## Crystals that contain fluorine, maximum atomic spin moment and formation energy

This table holds the calculated maximum atomic spin moment and formation energy of 11 crystals that contain fluorine. The calculations were done in VASP at the PBE+U level. The column with the mean atomic mass needs no calculation, since the formula alone determines it.

```
crystal     structure  mean atomic mass (u)  max. spin moment of an atom (μB)  formation energy (eV/atom)
K2ZrCo3F12       R-3m                 31.90                              2.79                       -2.99
K2VNiF7          Imma                 29.17                              1.91                       -2.98
FeBF5            P4/n                 23.09                              3.79                       -2.94
KMn2F6           Imma                 29.22                              4.60                       -2.93
CsMnCoF6         Imma                 40.09                              3.89                       -2.77
Rb3Co2F7         Fmm2                 42.27                              2.81                       -2.70
NaMnCoF6       P4_2nm                 27.87                              3.88                       -2.69
V3SnO4F6        Fm-3m                 32.11                              1.23                       -2.52
LiCdNi2F7        Imma                 33.61                              1.83                       -2.50
Mn3Sb4O6F6      I-43m                 45.36                              4.66                       -2.32
CsCoAgF4       P2_1/c                 53.67                              2.74                       -2.18
```

Knowing the maximum atomic spin moment of a crystal here does not tell you much about its formation energy. If you take only the 4 crystals that contain manganese, the mean maximum atomic spin moment is 4.26 μB, compared with 2.44 μB for the rest.